# Calculated distance to the site's neighbours and change in volume per atom for point defects in crystals that contain palladium

We calculate the distance to the site's neighbours and change in volume per atom of 19 point defects in crystals that contain palladium with PBE, running VASP, and collect the results in this table.

| crystal | crystal structure | defect | mean distance to neighbours (Å) | change in volume (%) |
|---|---|---|---|---|
| PdPtSi | half-Heusler | Fe-doped, cell of 24 atoms | 2.3573 | -1.556 |
| PdS | P4_2/m | 12.5% Au | 2.3971 | 1.524 |
| PdAs2 | Pa-3 | 6.25% S | 2.4856 | -0.331 |
| La2Pd3IrGe4 | P4mm | 12.5% Zn | 2.5803 | -0.102 |
| PdRuSi2 | Pmn2_1 | 25% Zn | 2.5914 | 1.801 |
| PdPtS2 | Pmm2 | In-doped, cell of 24 atoms | 2.6202 | 3.092 |
| PdGe | Pnma | 12.5% Si | 2.6327 | -1.095 |
| Ti2PdPtSi2 | Pmn2_1 | Ga-doped, cell of 24 atoms | 2.6385 | 0.835 |
| Hf2Al3Pd | R-3m | Au-doped, cell of 24 atoms | 2.6493 | 0.516 |
| NiPd | P-3m1 | 8.33% Cu | 2.6815 | -1.100 |
| Pd2SiGe | Pmn2_1 | 12.5% Ga | 2.6858 | -0.245 |
| ZnPd | P4/mmm | Pt-doped, cell of 32 atoms | 2.7520 | 0.068 |
| PdSe | P4_2/m | Sb-doped, cell of 32 atoms | 2.7595 | 2.542 |
| TiPdSi2 | P2_1/m | 12.5% Sn | 2.7958 | 4.297 |
| Pd6Si2Ge | P3 | Bi-doped, cell of 27 atoms | 2.7993 | 3.680 |
| LiTlPd2 | I4/mmm | Pb-doped, cell of 32 atoms | 2.8790 | 0.207 |
| Pd4Si3Ge | R3 | Sn-doped, cell of 32 atoms | 2.9210 | 1.508 |
| Ti2ZnPd | P4mm | In-doped, cell of 32 atoms | 2.9609 | 1.546 |
| BaPd2P2 | P4/mmm | 12.5% La | 3.4054 | -1.681 |

Across these crystals, the change in volume per atom and the distance to the site's neighbours do not relate in any obvious pattern.